Using the unnamed code with PBE, we obtained the density, elastic constant C13 and Poisson's ratio of 10 crystals that contain silver, listed below.

```
crystal    structure  density (g/cm³)  C13 (GPa)  Poisson's ratio
AgReO4        I4_1/a              6.6      31.88            0.424
Ag2O       CdI2 type              8.7      98.43            0.393
Ag2Cl      CdI2 type              7.0      49.51            0.392
ZnAgPt2       P4/mmm             15.0     141.36            0.360
InAgSe2        I-42d              5.5      39.27            0.358
NiAg          P4/mmm              9.7     116.33            0.348
InNi2Ag       P4/mmm              9.5     114.23            0.322
TiAg2MoO6     P4/mmm              6.3     101.21            0.313
CaAg       CsCl type              4.8      23.21            0.304
TaNbAg2O6       P4/m              7.8      89.71            0.285
```

As a general tendency, the elastic constant C13 is higher in crystals whose density is higher. Ag2Cl and TiAg2MoO6 go against this trend: Ag2Cl has the higher density of the two (7.0 g/cm³ against 6.3 g/cm³), yet its elastic constant C13 is lower (49.51 GPa against 101.21 GPa). Among these crystals, ZnAgPt2 has the highest elastic constant C13 (141.36 GPa) and CaAg the lowest (23.21 GPa).